## Computed shear modulus and bulk modulus for a set of crystals that contain ruthenium

This table lists 7 crystals that contain ruthenium together with their shear modulus and bulk modulus, each computed with optB88-vdW as implemented in CP2K.

| crystal | structure | shear modulus (GPa) | bulk modulus (GPa) |
|---|---|---|---|
| RuSe2 | P6_3/mmc | 15.86 | 47.7 |
| RuSe2 | CdI2 type | 19.95 | 57.4 |
| RuSe2 | Pa-3 | 90.10 | 133.3 |
| HfRu | CsCl type | 96.53 | 199.7 |
| AlRu | CsCl type | 103.03 | 200.3 |
| TiRu | CsCl type | 106.41 | 220.5 |
| RuSi | CsCl type | 91.58 | 237.6 |

The bulk modulus is highest for RuSi, at 237.6 GPa, and lowest for RuSe2 (P6_3/mmc), at 47.7 GPa. On the whole, the data show a positive tendency, with a higher shear modulus mostly found alongside a higher bulk modulus.

Comparing RuSi with AlRu illustrates a departure from the trend. With a bulk modulus of 237.6 GPa against 200.3 GPa, RuSi might be expected to follow the pattern, yet its shear modulus of 91.58 GPa is lower than the 103.03 GPa found for AlRu. Among the 3 crystals that contain selenium, the mean bulk modulus is 79.5 GPa. The remaining crystals have a mean of 214.5 GPa.